## Table of volume per atom and density for crystals that contain nitrogen

Calculated with PET-MAD-S 1.6 in UPET: volume per atom and density for 8 crystals that contain nitrogen. Mean atomic mass is not a calculated result. It follows from the formula.

```
crystal     structure  mean atomic mass (u)  volume per atom (Å³)  density (g/cm³)
Na6BiN          P-6m2                    45                  23.8              3.1
NaSeCN            R3m                    32                  21.8              2.4
NaCSN             R3m                    20                  19.7              1.7
In3AsN2          P3m1                    75                  19.2              6.4
Al2B2SbN3        Amm2                    30                  15.0              3.3
Ba2H3NO6        P-62m                    32                  13.2              4.1
Zr3HfC2N2          Cm                    63                  12.5              8.4
Sc2Al2InN5       Immm                    33                  10.5              5.2
```

A larger volume per atom generally goes with a lower density here, though not in every case. One exception: the volume per atom of Na6BiN is larger than that of NaCSN, 23.8 Å³ against 19.7 Å³, yet its density, 3.1 g/cm³, is higher than 1.7 g/cm³.

Na6BiN has the larger volume per atom but is denser than NaCSN, because its atoms are heavier on average (45 u against 20 u). A further exception is In3AsN2 versus Ba2H3NO6. Despite the larger volume per atom of In3AsN2, 19.2 Å³ against 13.2 Å³, its density is higher, 6.4 g/cm³ against 4.1 g/cm³. The mean atomic mass of In3AsN2 is 75 u, that of Ba2H3NO6 is 32 u. This outweighs the larger volume per atom of In3AsN2, so In3AsN2 is the denser of the two. Volume per atom is largest for Na6BiN (23.8 Å³) and smallest for Sc2Al2InN5 (10.5 Å³). These results do not tell whether every crystal here can be made, and some exist only on paper.